Computed maximum atomic spin moment and maximum gap near the Fermi level: point defects in crystals that contain strontium

For this exercise we took 8 point defects in crystals that contain strontium and calculated their maximum atomic spin moment and maximum gap near the Fermi level with HSE06, using the unnamed plane-wave code. The results are in the table. As a first step, done beforehand, the crystal structures had been relaxed with r2SCAN.

| crystal | crystal structure | defect | max. spin moment of an atom (μB) | max. gap near the Fermi level (eV) |
|---|---|---|---|---|
| SrTiO3 | I4/mcm | As-doped, cell of 40 atoms | 0.424 | 0.979 |
| SrO2 | Cmcm | Y-doped, cell of 36 atoms | 0.501 | 3.037 |
| Sr2Ti3O8 | C2/m | Ta-doped, cell of 26 atoms | 0.688 | 3.309 |
| SrHfO3 | Pnma | Hf vacancy, cell of 39 atoms | 0.728 | 3.700 |
| Sr2MgWO6 | I4/m | Mg vacancy, cell of 39 atoms | 0.318 | 3.755 |
| Sr3V2O8 | R-3m | Sc-doped, cell of 52 atoms | 0.133 | 4.628 |
| SrMoO4 | I4_1/a | K-doped, cell of 48 atoms | 0.104 | 4.971 |
| SrCl2 | fluorite | Sr vacancy, cell of 23 atoms | 0.192 | 5.999 |

The maximum atomic spin moment and the maximum gap near the Fermi level tended to move in opposite directions. Crystals whose maximum atomic spin moment was larger mostly had a maximum gap near the Fermi level that was smaller. The trend did not hold for every pair. The Hf vacancy in SrHfO3 had the larger maximum atomic spin moment (0.728 μB against 0.424 μB), yet its maximum gap near the Fermi level (3.700 eV) was larger than that of As-doped SrTiO3 (0.979 eV). Looking down the maximum gap near the Fermi level column, we found the largest value for the Sr vacancy in SrCl2 (5.999 eV) and the smallest for As-doped SrTiO3 (0.979 eV).